Crystals that contain iron, calculated density of states near the Fermi level and Fermi velocity

This table holds calculated density of states near the Fermi level and Fermi velocity for 7 crystals that contain iron. The calculations used PBE and were run in GPAW. Relaxation of the structures was done earlier with PBEsol, not with the method used here. Unlike the other columns, the mean atomic mass follows directly from the formula.

```
crystal,structure,DOS within 0.2 eV of the Fermi level (states/eV per atom),mean Fermi velocity (×10⁵ m/s),mean atomic mass (u)
FePd2Pt,Pmmm,0.9,3.3,115.94
FeCo,P4/nmm,0.8,3.8,57.39
Fe3Co,Pmm2,1.4,2.7,56.62
FeNiTe2,P-3m1,0.9,3.0,92.43
V2FeAu,P4/mmm,1.4,2.5,88.67
Fe2SO,R-3m,1.0,2.3,39.94
FeCoPt,P3m1,1.2,2.8,103.29
```

Where the density of states near the Fermi level is higher, the Fermi velocity is mostly lower. Fe3Co and Fe2SO go against this tendency. Fe3Co has the higher density of states near the Fermi level of the two (1.4 states/eV per atom against 1.0 states/eV per atom). Yet its Fermi velocity is higher: 2.7 ×10⁵ m/s against 2.3 ×10⁵ m/s. FeCo has the highest Fermi velocity in the table, at 3.8 ×10⁵ m/s. Fe2SO has the lowest, at 2.3 ×10⁵ m/s.